### Crystals of space group Amm2: density, formation energy and shear modulus

Calculated density, formation energy and shear modulus for 8 crystals of space group Amm2. Method SevenNet-0, program SevenNet 0.13.0.

```
crystal	density (g/cm³)	formation energy (eV/atom)	shear modulus (GPa)
KMg2Zn2AsO3	3.48	-1.373	23.7
BaSrO4	3.98	-1.845	10.7
BaSr3HF7	4.18	-3.470	25.4
Cd4TeSeS2	5.06	-0.575	12.6
WMoSi3Ge	8.57	-0.381	54.9
Ce2Ni5Cu5	8.60	-0.256	39.1
HfTiPb2O6	8.77	-2.469	34.1
TaVN2	10.69	-0.988	114.0
```

Where the density is higher, the shear modulus is mostly higher too. HfTiPb2O6 and WMoSi3Ge go against the trend. Density: 8.77 g/cm³ and 8.57 g/cm³. Shear modulus: 34.1 GPa and 54.9 GPa, so the shear modulus of HfTiPb2O6 is lower. The highest shear modulus belongs to TaVN2 (114.0 GPa) and the lowest to BaSrO4 (10.7 GPa).